### Crystals that contain lead: formation energies

This table holds formation energies of 10 crystals that contain lead. None of it is measured. I calculated everything with PBEsol in SIESTA 5.4.2. The mean atomic mass is not computed. I derived it from the formula.

| crystal | formation energy (eV/atom) | mean atomic mass (u) |
|---|---|---|
| Ba2Zr4SnPbO12 (Amm2) | -3.0701 | 57.9 |
| HfNbPb2O6 (P4/mmm) | -2.4762 | 78.2 |
| Ti2SnPb3O9 (P4/mmm) | -2.1200 | 65.3 |
| CaCuPbO4 (I4mm) | -1.5103 | 53.5 |
| RuSnPb2O6 (P4/mmm) | -1.2780 | 73.0 |
| CdPbSe2 (R-3m) | -0.5460 | 119.4 |
| CdPb3Te2SeS (P1) | -0.4711 | 137.5 |
| GePb3Te3Se (P4/mmm) | -0.3373 | 144.5 |
| Sn3PbTe4 (Pm-3m) | -0.3340 | 134.2 |
| Ca2Ga3Pb3 (P-4m2) | -0.3262 | 113.9 |

Crystals with a higher mean atomic mass mostly have a higher formation energy too. Compare CdPb3Te2SeS and Ca2Ga3Pb3. The mean atomic mass of CdPb3Te2SeS is higher (137.5 u against 113.9 u), but its formation energy, -0.4711 eV/atom, is lower than that of Ca2Ga3Pb3, -0.3262 eV/atom.

HfNbPb2O6 and CaCuPbO4 break the tendency too. HfNbPb2O6 has the higher mean atomic mass (78.2 u against 53.5 u), yet its formation energy is lower (-2.4762 eV/atom against -1.5103 eV/atom). Ca2Ga3Pb3 has the highest formation energy in the table, -0.3262 eV/atom. Ba2Zr4SnPbO12 has the lowest, -3.0701 eV/atom. 5 crystals contain oxygen. Their formation energy averages -2.0909 eV/atom, against -0.4029 eV/atom for the remaining ones.